Calculations with PBE in VASP gave the maximum gap near the Fermi level and maximum atomic spin moment shown below for 15 point defects in crystals that contain selenium.

```
crystal     crystal structure                                             defect  max. gap near the Fermi level (eV)  max. spin moment of an atom (μB)
MgSeO4                   Cmcm                          V-doped, cell of 36 atoms                               3.028                             0.175
MgZnSeS                  P3m1                   H interstitial, cell of 37 atoms                               1.295                             0.182
Al2TeSe                     –                  As-doped, sheet, cell of 36 atoms                               1.178                             0.216
Ga2HgSe4                  I-4                                             10% Ti                               0.967                             0.682
WSe2                        –          W-on-Se antisite, sheet, cell of 36 atoms                               0.778                             1.101
MoSe2                       –                Mo vacancy, sheet, cell of 35 atoms                               0.719                             0.124
Ga2TeSe                     –         Ga-on-Se antisite, sheet, cell of 36 atoms                               0.709                             0.139
GeSe2                    Fdd2                                           8.33% Sb                               0.677                             0.194
NbTl3Se2S2               Fmm2                        S vacancy, cell of 31 atoms                               0.669                             1.042
SnSe2                   I-42d                          P-doped, cell of 30 atoms                               0.641                             0.341
BiSbTe2Se                   –                   P-doped, sheet, cell of 20 atoms                               0.547                             0.100
GaSe                        –         Se-on-Ga antisite, sheet, cell of 36 atoms                               0.540                             0.248
Al4Te2SeS                  Pm  6.25% Sn, +0.5% biaxial strain in the (100) plane                               0.479                             0.204
PdSeO3                      –                Se vacancy, sheet, cell of 19 atoms                               0.410                             0.432
Sn2SeS3                  Imm2                          P-doped, cell of 24 atoms                               0.260                             0.283
```

The maximum atomic spin moment is largest for the W-on-Se antisite in WSe2, at 1.101 μB, and smallest for P-doped BiSbTe2Se, at 0.100 μB. No clear relation between the maximum gap near the Fermi level and the maximum atomic spin moment is apparent in these data.